Calculated values of the longitudinal speed of sound and elastic constant C44 are presented for 8 crystals of three elements. The calculations were carried out with UPET at the PET-OMAD-S level. The mean atomic mass requires no calculation, as it is fixed by the chemical formula.

| crystal | longitudinal speed of sound (km/s) | C44 (GPa) | mean atomic mass (u) |
|---|---|---|---|
| BaSrBi6 (P4/mmm) | 2.709 | 24.52 | 185 |
| BaCu2O2 (I4_1/amd) | 4.074 | 9.81 | 59 |
| Ag3PS4 (I-42m) | 4.186 | 18.72 | 60 |
| SrAuO2 (P4/mmm) | 4.269 | 27.10 | 79 |
| PbAs2O6 (P-31m) | 5.425 | 42.01 | 50 |
| NaZnF3 (cubic perovskite) | 5.702 | 23.27 | 29 |
| CaRu2P2 (I4/mmm) | 5.842 | 72.60 | 61 |
| V2Ru3Ge2 (R3m) | 6.064 | 76.80 | 79 |

On the whole, the data show a positive tendency, with a higher elastic constant C44 mostly found alongside a higher longitudinal speed of sound. One exception is Ag3PS4 relative to BaSrBi6. The longitudinal speed of sound is 4.186 km/s for Ag3PS4 and 2.709 km/s for BaSrBi6, but the elastic constant C44 of Ag3PS4, 18.72 GPa, is lower than the 24.52 GPa of BaSrBi6.

A further exception is found for NaZnF3 and SrAuO2: NaZnF3 has the higher longitudinal speed of sound of the two (5.702 km/s against 4.269 km/s), yet its elastic constant C44 (23.27 GPa) is lower than that of SrAuO2 (27.10 GPa). Of the crystals considered, V2Ru3Ge2 has the highest elastic constant C44, at 76.80 GPa, whereas BaCu2O2 has the lowest, at 9.81 GPa.